The values in the table are not measured but calculated: ionisation energy, electron affinity and band gap for 10 films with (11-20) faces, obtained with LAK in VASP. The structures were not relaxed with the same method: that step was done earlier with r2SCAN.

| crystal | crystal structure | film | ionisation energy (eV) | electron affinity (eV) | band gap (eV) |
|---|---|---|---|---|---|
| Cs2PtC2(11-20) | P-3m1 | 11.5 Å | 1.84 | 1.0 | 0.87 |
| MgBe2As2(11-20) | P-3m1 | 15.1 Å | 4.57 | 3.5 | 1.06 |
| GeTe(11-20) | R3m | 4.2 Å | 4.67 | 4.0 | 0.64 |
| Si3Sn(11-20) | P3m1 | 10.0 Å, H-capped | 4.75 | 3.1 | 1.62 |
| PbS(11-20) | P6_3mc | 8.2 Å | 4.78 | 3.2 | 1.62 |
| GaIn4As5(11-20) | R3m | 6.4 Å | 5.20 | 4.4 | 0.83 |
| HgCdTe2(11-20) | P3m1 | 9.2 Å | 5.37 | 3.9 | 1.45 |
| RbYS2(11-20) | R-3m | 4.1 Å | 5.51 | 2.1 | 3.43 |
| Al2PN(11-20) | R3m | 6.9 Å | 5.54 | 3.5 | 2.01 |
| MgCdSe2(11-20) | R-3m | 3.9 Å | 5.66 | 4.0 | 1.71 |

As a rule, the ionisation energy and the band gap rise together here, although the rule need not hold for every pair. A case that runs against it is GeTe(11-20), whose ionisation energy of 4.67 eV exceeds the 1.84 eV of Cs2PtC2(11-20), while its band gap of 0.64 eV is smaller than the value for Cs2PtC2(11-20), 0.87 eV. Likewise, GaIn4As5(11-20) and MgBe2As2(11-20) do not follow the tendency. For GaIn4As5(11-20) we find an ionisation energy of 5.20 eV and a band gap of 0.83 eV, for MgBe2As2(11-20) an ionisation energy of 4.57 eV and a band gap of 1.06 eV. So GaIn4As5(11-20) has the higher ionisation energy, while its band gap is smaller. The largest band gap in the table is that of RbYS2(11-20), at 3.43 eV. At the other end stands GeTe(11-20), with 0.64 eV.